# Films that contain oxygen: band gap, electron affinity, mean nearest-neighbour distance and surface energy

This table lists 7 films that contain oxygen with their band gap, electron affinity, mean nearest-neighbour distance and surface energy. All values were calculated with r2SCAN in VASP.

| crystal | crystal structure | film | band gap (eV) | electron affinity (eV) | mean nearest-neighbour distance (Å) | surface energy (J/m²) |
|---|---|---|---|---|---|---|
| GeO2(0001) | P3_221 | 5.7 Å | 2.66 | 5.797 | 1.695 | 1.914 |
| VO2(001) | P4_2/mnm | 4.2 Å | 0.30 | 5.038 | 1.794 | 1.787 |
| SiO2(100) | rutile | 12.6 Å | 5.57 | 3.438 | 1.739 | 1.377 |
| SnO2(110) | rutile | 6.8 Å | 1.67 | 6.407 | 2.009 | 1.208 |
| Cu2O(111) | Pn-3m | 4.8 Å | 0.94 | 4.319 | 1.831 | 0.966 |
| ZnCdO2(11-20) | P3m1 | 5.1 Å | 1.40 | 4.474 | 1.963 | 0.905 |
| Zn2SnO4(010) | Pbam | 9.7 Å | 2.07 | 4.307 | 1.936 | 0.618 |

At the top end of the mean nearest-neighbour distance range stands SnO2(110) with 2.009 Å. The bottom end is GeO2(0001) with 1.695 Å. Across the table, a lower surface energy is mostly found in crystals whose mean nearest-neighbour distance is larger. One exception is SnO2(110): its mean nearest-neighbour distance is larger than that of Zn2SnO4(010) (2.009 Å against 1.936 Å), yet its surface energy is higher, at 1.208 J/m² against 0.618 J/m².